Calculated volume per atom, band gap, density and effective electron mass for crystals that contain strontium

For 7 crystals that contain strontium I calculated the volume per atom, band gap, density and effective electron mass with MS1, using VASP, and collected the results below.

```
crystal	volume per atom (Å³)	band gap (eV)	density (g/cm³)	electron mass (mₑ)
Sr6Si2SO (C2/m)	30.1	1.07	3.5	0.32
SrAg2Te2 (P-3m1)	29.1	1.10	6.4	0.12
Sr3SiO (Imma)	26.1	0.60	3.9	0.17
SrAg2Se2 (P-3m1)	24.9	0.87	6.1	0.12
SrAg2S2 (P-3m1)	22.5	1.23	5.4	0.20
BaSrZn2O4 (Amm2)	14.9	2.49	5.8	0.33
SrZnO2 (Cmcm)	14.1	2.41	5.4	0.32
```

Effective electron mass and band gap tend to move together here. The crystals with a larger effective electron mass mostly show a larger band gap. This does not hold for Sr6Si2SO and SrAg2S2, though: the effective electron mass of Sr6Si2SO is larger (0.32 mₑ compared with 0.20 mₑ), yet its band gap is smaller than that of SrAg2S2 (1.07 eV compared with 1.23 eV). 4 of the crystals contain oxygen. Their effective electron mass averages 0.29 mₑ, while the others come to 0.15 mₑ.